For 11 single layers, the electron affinity, ionisation energy and band gap were calculated with LDA in PySCF 2.15.1. The values are collected in the following table. The structures were taken from an earlier relaxation with PBEsol.

| crystal | electron affinity (eV) | ionisation energy (eV) | band gap (eV) |
|---|---|---|---|
| PbS | 3.2 | 4.74 | 1.515 |
| Ge4TeSe3 | 3.6 | 4.40 | 0.790 |
| PbSe | 3.6 | 4.72 | 1.069 |
| Ge8Te4Se3S | 3.8 | 4.33 | 0.542 |
| PtTe2 | 4.1 | 4.92 | 0.788 |
| PtSe2 | 4.3 | 5.72 | 1.423 |
| PtS2 | 4.5 | 6.26 | 1.768 |
| LiBiBr4 | 4.9 | 7.42 | 2.502 |
| CrAlBr6 | 5.0 | 6.63 | 1.637 |
| ZrHfSe4 | 5.4 | 5.71 | 0.332 |
| HgGeBr6 | 5.7 | 7.00 | 1.340 |

The table shows a tendency for the ionisation energy to be higher in crystals whose band gap is larger. The trend does not hold for Ge4TeSe3 and ZrHfSe4. Although the band gap of Ge4TeSe3 is larger, at 0.790 eV compared with 0.332 eV, its ionisation energy is lower: 4.40 eV against 5.71 eV.

Another counterexample is given by PbS and HgGeBr6. With 1.515 eV, the band gap of PbS is larger than the 1.340 eV of HgGeBr6, whereas the ionisation energy of PbS, 4.74 eV, is lower than that of HgGeBr6, 7.00 eV. Averaged over the 3 crystals that contain bromine, the band gap is 1.826 eV. For the remaining crystals the mean is 1.028 eV. The largest band gap in the table belongs to LiBiBr4 (2.502 eV), the smallest to ZrHfSe4 (0.332 eV).